## Outward shift of the neighbours, gap between filled and empty levels and maximum shift of a host atom of selenium vacancies

For 10 selenium vacancies, the outward shift of the neighbours, gap between filled and empty levels and maximum shift of a host atom were calculated with Quantum ESPRESSO at the PBEsol level and are given in the table.

| crystal | crystal structure | defect | mean outward shift of neighbours (Å) | gap between filled and empty levels (eV) | max. shift of a host atom (Å) |
|---|---|---|---|---|---|
| Hg6Te3Se2S | P3m1 | Se vacancy (site 1 of 2), cell of 35 atoms | 0.012 | 0.000 | 1.847 |
| Pb3SeS2 | P-3m1 | Se vacancy, cell of 35 atoms | -0.098 | 0.167 | 0.115 |
| Pb5TeSe4 | R-3m | Se vacancy (site 1 of 2), cell of 29 atoms | -0.094 | 0.203 | 0.142 |
| CdPb2SeS2 | P-3m1 | Se vacancy, cell of 23 atoms | -0.115 | 0.380 | 0.116 |
| SrMgSe2 | R-3m | Se vacancy, −1.5% biaxial strain in the (0001) plane, cell of 27 atoms | -0.062 | 0.602 | 0.077 |
| YHSe | P-6m2 | Se vacancy, cell of 23 atoms | -0.042 | 0.603 | 0.100 |
| MgSe | rock salt | Se vacancy, cell of 31 atoms | -0.098 | 0.644 | 0.170 |
| LiSbSe2 | R-3m | Se vacancy, cell of 27 atoms | -0.019 | 0.669 | 0.235 |
| CdSbSe3 | – | Se vacancy, sheet, cell of 29 atoms | -0.243 | 0.774 | 0.810 |
| Zn2SeS | P-4m2 | Se vacancy, cell of 31 atoms | -0.202 | 1.872 | 0.685 |

The maximum shift of a host atom is largest for the Se vacancy in Hg6Te3Se2S (1.847 Å) and smallest for the Se vacancy in SrMgSe2 (0.077 Å). No clear relation between the gap between filled and empty levels and the maximum shift of a host atom can be seen in this table.